For 11 crystals that contain germanium, the linear thermal expansion coefficient at 300 K and Young's modulus were calculated with PET-OMAD-S, using UPET 0.3.1. The results are collected in the table that follows.

```
crystal                linear thermal expansion at 300 K (×10⁻⁶/K)  Young's modulus (GPa)
GeO2 (I-42d)                                                     1                   47.9
CuGeP2 (I-42d)                                                   5                   56.0
ZnCu2GeTe4 (I-42m)                                               9                   58.1
CaPd2Ge2 (I4/mmm)                                               17                   79.1
NiGe2 (fluorite)                                                16                   85.2
SiGe2 (I4_1/amd)                                                 4                  107.5
Li2Al2SiGe (P-4m2)                                              13                  113.3
Ge5C (I-4m2)                                                     6                  118.6
TiPtGe (half-Heusler)                                            7                  155.3
CaGeBH (P3m1)                                                    7                  174.6
Hf4Si3GeS4 (I-42m)                                               8                  210.6
```

The spread in Young's modulus is bounded by GeO2, at 47.9 GPa, and Hf4Si3GeS4, at 210.6 GPa. Knowing the Young's modulus of one of these crystals says little about its linear thermal expansion coefficient at 300 K. Averaged over the 3 crystals that contain silicon, the Young's modulus is 143.8 GPa. For the remainder, the average is 96.8 GPa.